### Minimum direct gaps in a set of crystals that contain selenium

We calculated the minimum direct gaps of 13 crystals that contain selenium with G0W0@LDA, using ABINIT 10.8.3, and the results are collected in the table. For the structures themselves we relied on a previous relaxation with PBE. The column for mean atomic mass is determined by the formula alone, not by the calculations.

```
crystal,minimum direct gap (eV),mean atomic mass (u)
Mg2SeS (P3m1),3.922,40
YHSe (P-6m2),2.882,56
ZnSe (zinc blende),1.813,72
Sr3SiSe (P3m1),1.205,74
ZrSe2 (P4_2/nmc),0.767,83
SrSe (rock salt),3.959,83
Cd2SeS (P-4m2),1.322,84
Cd2SeS (P3m1),1.194,84
CdSe (zinc blende),1.018,96
ZrHfSe4 (P-4m2),0.631,98
NaAu3Se2 (P-3m1),1.591,129
RbAu3Se2 (P-3m1),2.756,139
CsAu3Se2 (P-3m1),3.318,147
```

Of all the crystals listed, SrSe has the largest minimum direct gap (3.959 eV) and ZrHfSe4 the smallest (0.631 eV). Between the minimum direct gap and the mean atomic mass there is no clear relation in this table. Averaged over the 3 crystals that contain cadmium, the minimum direct gap comes to 1.178 eV. For the remaining crystals the mean is 2.284 eV. Compare Mg2SeS with SrSe. The minimum direct gap is almost equal (3.922 eV against 3.959 eV), while the mean atomic mass is 40 u for the one and 83 u for the other.